### Results for crystals of space group R-3m, density, volume per atom and formation energy

Below are the density, volume per atom and formation energy for 6 crystals of space group R-3m, calculated with HSE06 as implemented in the unnamed plane-wave code.

| crystal | density (g/cm³) | volume per atom (Å³) | formation energy (eV/atom) |
|---|---|---|---|
| LaSiO | 5.05 | 20.0 | -2.2027 |
| CsIBr2 | 4.09 | 42.6 | -1.1224 |
| BaPd4O8 | 5.51 | 16.0 | -0.6154 |
| Sn2Pb3S5 | 6.57 | 25.8 | -0.4795 |
| MgZn3C4N8 | 3.66 | 10.8 | -0.1768 |
| Pd5Pt3 | 15.57 | 14.9 | -0.0279 |

On the whole, a higher formation energy goes along with a smaller volume per atom in this set. The trend breaks for CsIBr2 relative to LaSiO, where a higher formation energy (-1.1224 eV/atom rather than -2.2027 eV/atom) comes with a volume per atom that is larger, namely 42.6 Å³ rather than 20.0 Å³. The formation energy spans from -2.2027 eV/atom for LaSiO up to -0.0279 eV/atom for Pd5Pt3.